Young's modulus and bulk modulus: values for crystals of space group R-3

The following entries cover 15 crystals of space group R-3. Their Young's modulus and bulk modulus are calculated values, obtained with PBEsol in VASP.

| crystal | Young's modulus (GPa) | bulk modulus (GPa) |
|---|---|---|
| CaTiO3 | 166 | 147.64 |
| ZnCdC2O6 | 118 | 117.10 |
| Li2MoGeO6 | 265 | 162.13 |
| LiBiCl6 | 20 | 15.00 |
| CaZnC2O6 | 107 | 102.74 |
| Y2ScAlO6 | 204 | 155.28 |
| SrCaC2O6 | 72 | 74.18 |
| MgZrB2O6 | 197 | 144.74 |
| Li2TaSbO6 | 256 | 155.51 |
| MgSnSe3 | 57 | 58.70 |
| LiAsF6 | 40 | 18.43 |
| Si3GeO8 | 493 | 308.69 |
| NaLiN2O6 | 50 | 36.05 |
| La2MnCdO6 | 101 | 145.13 |
| Li2NbVO6 | 252 | 149.83 |

No crystal in the table exceeds the Young's modulus of Si3GeO8, which is 493 GPa, and none falls below that of LiBiCl6, which is 20 GPa. A higher bulk modulus generally goes with a higher Young's modulus in this table, with some exceptions. Compared with ZnCdC2O6, La2MnCdO6 has the higher bulk modulus (145.13 GPa against 117.10 GPa) and yet the lower Young's modulus (101 GPa against 118 GPa).

It should be borne in mind that calculations of this sort cannot establish whether all of these crystals can be made. Some exist only on paper.